**Calculated density and shear modulus of crystals of space group P-3m1 that contain oxygen**

The table lists the density and shear modulus of 9 crystals of space group P-3m1 that contain oxygen. All values were calculated with MACE-MPA-0 in MACE 0.3.16.

```json
[
  {"crystal": "Ti3SbO2", "density (g/cm³)": 6.492, "shear modulus (GPa)": 22.13},
  {"crystal": "LuInCu2O4", "density (g/cm³)": 6.824, "shear modulus (GPa)": 35.44},
  {"crystal": "ScInCu2O4", "density (g/cm³)": 5.304, "shear modulus (GPa)": 36.15},
  {"crystal": "YScV2O6", "density (g/cm³)": 4.449, "shear modulus (GPa)": 58.33},
  {"crystal": "SrHfAl2O6", "density (g/cm³)": 5.661, "shear modulus (GPa)": 59.02},
  {"crystal": "Ca2Li2Mg2O5", "density (g/cm³)": 3.064, "shear modulus (GPa)": 75.81},
  {"crystal": "Th2ZrO6", "density (g/cm³)": 8.785, "shear modulus (GPa)": 87.69},
  {"crystal": "Hf2GeO6", "density (g/cm³)": 9.354, "shear modulus (GPa)": 94.89},
  {"crystal": "BaSr2Ti3O9", "density (g/cm³)": 5.294, "shear modulus (GPa)": 106.60}
]
```

No crystal in the table exceeds the density of Hf2GeO6, which is 9.354 g/cm³. None falls below that of Ca2Li2Mg2O5, which is 3.064 g/cm³. The density and the shear modulus show no clear relation in this table. The density is almost equal for ScInCu2O4 and BaSr2Ti3O9, at 5.304 g/cm³ and 5.294 g/cm³. The shear modulus is not. It is 36.15 GPa for ScInCu2O4 and 106.60 GPa for BaSr2Ti3O9.